## Calculated surface energy and work function for films that contain hafnium

The table below covers 7 films that contain hafnium and gives the surface energy and work function of each. PBEsol calculations in VASP supply every value.

```
crystal,crystal structure,film,surface energy (J/m²),work function (eV)
HfNiSi(110),half-Heusler,6.1 Å,2.6,4.158
HfPdSi(001),Pnma,3.8 Å,2.4,3.675
HfSiC2(11-20),P3m1,4.9 Å,2.0,3.662
Hf2Ti2NbC5(010),Imm2,6.7 Å,1.8,3.924
HfTiSi2Ge2(100),C2,6.5 Å,1.8,4.190
ZrHf2Ti2N5(010),Imm2,4.4 Å,1.6,2.868
ZrHfSi2(110),P4/mmm,5.3 Å,1.2,4.569
```

The table's largest work function belongs to ZrHfSi2(110) (4.569 eV), its smallest to ZrHf2Ti2N5(010) (2.868 eV). Across these crystals, the work function and the surface energy do not relate in any obvious pattern. HfNiSi(110) and HfTiSi2Ge2(100) match closely in work function (4.158 eV against 4.190 eV) and still differ clearly in surface energy (2.6 J/m² against 1.8 J/m²).